## Computed change in volume per atom and maximum gap near the Fermi level across point defects in crystals that contain carbon

This table gathers calculated values of change in volume per atom and maximum gap near the Fermi level for 12 point defects in crystals that contain carbon. The calculations used GFN1-xTB and were run in tblite.

| crystal | crystal structure | defect | change in volume (%) | max. gap near the Fermi level (eV) |
|---|---|---|---|---|
| C | diamond | O-doped, cell of 32 atoms | 3.034 | 2.712 |
| Si4SnC5 | P3m1 | P-doped, cell of 40 atoms | 2.591 | 1.279 |
| Si5SnC6 | R3 | B-doped, cell of 24 atoms | 1.851 | 2.449 |
| GeC | P3m1 | N-doped, cell of 30 atoms | 1.728 | 1.973 |
| Si7SnC8 | R3m | 4.17% B | 0.864 | 1.638 |
| SiC | Imm2 | Al-doped, −3% biaxial strain in the (110) plane, cell of 32 atoms | 0.713 | 1.097 |
| SiC3 | P3m1 | As-doped, cell of 36 atoms | 0.539 | 0.806 |
| Si4GeC5 | I-4m2 | Sb-doped, cell of 50 atoms | 0.503 | 2.001 |
| SiGe5C6 | P31m | 6.67% Al | 0.307 | 0.875 |
| Si3SnC4 | P-43m | Ga-doped, cell of 32 atoms | 0.172 | 2.009 |
| Si5PbC6 | Cm | P-doped, cell of 24 atoms | -1.190 | 1.564 |
| SiC7 | P-42m | H-doped, +0.8% biaxial strain in the (001) plane, cell of 32 atoms | -1.328 | 3.471 |

Among these crystals, O-doped C has the largest change in volume per atom (3.034 %) and H-doped SiC7 the smallest (-1.328 %). We find no clear connection between the change in volume per atom and the maximum gap near the Fermi level in this set.